Here we compare 8 crystals that contain molybdenum by their elastic constant C11, maximum zone-centre phonon frequency without LO shift, elastic constant C12 and shear modulus. The values are not measured but calculated, with PBE+D3(BJ) in the unnamed plane-wave code.

```
crystal             C11 (GPa)  max. phonon at Γ, no LO shift (cm⁻¹)  C12 (GPa)  shear modulus (GPa)
WMo3S8 (P-6m2)          236.5                                   468      54.58                 46.0
WMoTe2Se2 (P-6m2)       167.1                                   336      32.01                 42.9
Mo2Se3S (P-3m1)         196.1                                   433      43.74                 42.1
MoTeSe (P-6m2)          160.4                                   336      35.06                 40.8
Mo4Te3Se3S2 (P3m1)      175.0                                   416      37.51                 40.5
TaMoS4 (P-6m2)          211.9                                   447      62.08                 36.4
TaMoSe2S2 (P-6m2)       192.4                                   390      50.00                 35.5
Ta2Mo2TeSe7 (P3m1)      163.1                                   336      45.46                 31.6
```

By and large, maximum zone-centre phonon frequency without LO shift and elastic constant C11 rise together in this table, with a higher maximum zone-centre phonon frequency without LO shift usually meaning a higher elastic constant C11. Compare Mo4Te3Se3S2 with TaMoSe2S2. The maximum zone-centre phonon frequency without LO shift of Mo4Te3Se3S2 is 416 cm⁻¹, that of TaMoSe2S2 390 cm⁻¹, and yet the elastic constant C11 of Mo4Te3Se3S2 (175.0 GPa) is lower than that of TaMoSe2S2 (192.4 GPa). Dividing the table into the 5 crystals that contain sulfur and those that do not gives mean maximum zone-centre phonon frequency without LO shift values of 431 cm⁻¹ and 336 cm⁻¹ respectively.